We calculated the maximum atomic spin moment, change in volume per atom and density of states near the Fermi level of 10 point defects in crystals that contain nickel. The calculations used PBE and were run in VASP.

| crystal | crystal structure | defect | max. spin moment of an atom (μB) | change in volume (%) | DOS within 0.4 eV of the Fermi level (states/eV per atom) |
|---|---|---|---|---|---|
| MnFe2Ni7Pd2 | Pm | 14.3% Al | 3.5 | 2.086 | 0.8 |
| FeNiPt2 | P4/mmm | 25% Al | 3.0 | 0.839 | 1.0 |
| Fe3CoNi2 | P4/mmm | 8.33% Ru, +1% biaxial strain in the (001) plane | 2.8 | 0.830 | 1.0 |
| Fe2CoNi | Pmmm | 12.5% Pt | 2.6 | 1.575 | 1.0 |
| Co8Ni3Ir3 | P3m1 | 4.17% Fe | 2.6 | 0.062 | 1.2 |
| Ni3Ag3Sn2 | P-4m2 | 8.33% Fe | 2.4 | 0.347 | 0.6 |
| Ti3NiCu2S8 | R-3m | Cd-doped, cell of 28 atoms | 0.9 | 3.406 | 0.4 |
| Ni3Pd | Cu3Au type | 16.7% Au | 0.8 | 7.732 | 1.5 |
| Al2CoNi | P2/m | 25% Cu | 0.7 | 0.870 | 0.7 |
| Ni | fcc | Mo-doped, cell of 27 atoms | 0.6 | 1.307 | 1.5 |

No clear link between the maximum atomic spin moment and the density of states near the Fermi level appears in these results.